# Distance to the site's neighbours and density of states near the Fermi level for a set of point defects in crystals that contain molybdenum

Below are the calculated distance to the site's neighbours and density of states near the Fermi level of 13 point defects in crystals that contain molybdenum. All values were obtained with r2SCAN+rVV10 in VASP.

| crystal | crystal structure | defect | mean distance to neighbours (Å) | DOS within 0.4 eV of the Fermi level (states/eV per atom) |
|---|---|---|---|---|
| TaMoS4 | P-6m2 | 25% Cl | 2.564 | 0.71 |
| Mo | bcc | 6.25% Sr | 2.824 | 0.60 |
| MoN | Amm2 | 25% W, −3% biaxial strain in the (10-10) plane | 2.133 | 0.51 |
| TiMoTe2Se2 | P3m1 | 12.5% I | 2.757 | 0.51 |
| WMoN2 | P3m1 | 25% S, −1.6% biaxial strain in the (0001) plane | 2.503 | 0.50 |
| ReMo3Te8 | Pmm2 | 12.5% Sb | 2.739 | 0.46 |
| NbW2Mo | P2/m | 25% Hf, +1% biaxial strain in the (001) plane | 2.793 | 0.46 |
| ReMoSeS3 | Pm | 16.7% Cl | 2.720 | 0.41 |
| MoB2 | P6_3/mmc | 12.5% C | 1.702 | 0.40 |
| TiMoSe2S2 | P3m1 | As-doped, cell of 24 atoms | 2.535 | 0.35 |
| Hf2Nb2Mo2C5 | Cm | 25% W | 2.170 | 0.33 |
| MoPI | P6_3mc | Se-doped, cell of 24 atoms | 2.541 | 0.26 |
| ReMo3Se4S4 | Pm | 25% Br | 2.861 | 0.20 |

Of the crystals listed, TaMoS4 with 25% Cl has the highest density of states near the Fermi level (0.71 states/eV per atom) and ReMo3Se4S4 with 25% Br the lowest density of states near the Fermi level (0.20 states/eV per atom). Sorting by the distance to the site's neighbours does not bring the density of states near the Fermi level into any recognizable order. Although WMoN2 with 25% S and Se-doped MoPI differ little in distance to the site's neighbours, with 2.503 Å and 2.541 Å, the density of states near the Fermi level is 0.50 states/eV per atom for WMoN2 with 25% S and 0.26 states/eV per atom for Se-doped MoPI.